Data brief: elastic constant C12, elastic constant C13, band gap and elastic constant C33 of crystals of space group P-6m2 that contain sulfur

The table lists the elastic constant C12, elastic constant C13, band gap and elastic constant C33 of 6 crystals of space group P-6m2 that contain sulfur, calculated with PBEsol in VASP.

| crystal | C12 (GPa) | C13 (GPa) | band gap (eV) | C33 (GPa) |
|---|---|---|---|---|
| Na2Be3S4 | 40.6 | 9.83 | 2.341 | 41 |
| Ba3SeS2 | 31.2 | 28.04 | 2.013 | 83 |
| Y4As2S3 | 60.9 | 34.06 | 0.000 | 132 |
| Cu2SeS | 104.0 | 95.59 | 0.000 | 147 |
| Y2Se2S | 78.0 | 13.02 | 0.774 | 150 |
| Ni2SeS | 140.9 | 112.17 | 0.000 | 210 |

Where the band gap is larger, the elastic constant C13 is mostly lower. Compare Ba3SeS2 with Y2Se2S: the band gap is 2.013 eV against 0.774 eV, so larger for Ba3SeS2, while the elastic constant C13 of Ba3SeS2 is higher, 28.04 GPa against 13.02 GPa.